### Crystals of space group I4/mcm that contain tellurium compared by mean nearest-neighbour distance and lattice parameter c

We calculated the mean nearest-neighbour distance and lattice parameter c of 13 crystals of space group I4/mcm that contain tellurium with PBEsol, using GPAW 26.7.0, and list them in the table.

| crystal | mean nearest-neighbour distance (Å) | c (Å) |
|---|---|---|
| NaInTe2 | 2.980 | 7.108 |
| GaAgTe2 | 2.831 | 5.640 |
| LiInTe2 | 2.952 | 7.011 |
| KAlTe2 | 2.850 | 6.894 |
| GaAuTe2 | 2.807 | 5.584 |
| InTe | 2.991 | 7.029 |
| InTlTe2 | 3.001 | 7.110 |
| GaTe | 2.814 | 6.599 |
| KInTe2 | 3.020 | 7.254 |
| ZnPbTe2 | 2.850 | 6.993 |
| NaAlTe2 | 2.833 | 6.778 |
| NaGaTe2 | 2.832 | 6.747 |
| AlInTe2 | 2.819 | 6.665 |

The largest mean nearest-neighbour distance belongs to KInTe2 (3.020 Å) and the smallest to GaAuTe2 (2.807 Å). The lattice parameter c and the mean nearest-neighbour distance largely go together: a larger lattice parameter c usually comes with a larger mean nearest-neighbour distance. NaInTe2 and InTe provide a counterexample. The lattice parameter c of NaInTe2 is larger (7.108 Å against 7.029 Å), but the mean nearest-neighbour distance of NaInTe2 is smaller (2.980 Å against 2.991 Å).